### Band gap and ionisation energy of films with (010) faces

Each row of the table is one of 10 films with (010) faces, and the columns give the band gap and ionisation energy. These numbers were not measured but calculated, with LDA in SIESTA.

| crystal | crystal structure | film | band gap (eV) | ionisation energy (eV) |
|---|---|---|---|---|
| Zr3Si3H2N6F4(010) | – | 7 Å, H at the surface | 2.452 | 5.70 |
| SrW2O6(010) | C2/m | 8.8 Å | 1.470 | 5.97 |
| Mg4CdO5(010) | Immm | 6.5 Å | 2.359 | 5.17 |
| HfO2(010) | P2_1/c | 5.2 Å | 2.287 | 3.95 |
| ZrHf3O8(010) | Cmmm | 10.4 Å | 2.723 | 7.12 |
| SnSiO4(010) | Cmmm | 6.4 Å | 1.524 | 7.83 |
| Bi3SbTe4S2(010) | Cm | 6.3 Å | 0.555 | 4.99 |
| SnS(010) | Pnma | 4.0 Å | 1.171 | 5.29 |
| Zr2TiO6(010) | – | 8 Å, Ti at the surface | 2.368 | 5.14 |
| Cd2SnO4(010) | Pbam | 10.0 Å | 0.736 | 6.17 |

The crystal with the largest band gap is ZrHf3O8(010) (2.723 eV), and the one with the smallest band gap is Bi3SbTe4S2(010) (0.555 eV). It is natural to ask whether the band gap and the ionisation energy are linked. For the crystals in this table, there is no clear sign that they are. Taking the mean band gap over the 3 crystals that contain zirconium gives 2.514 eV. For the remaining crystals, the mean is 1.443 eV.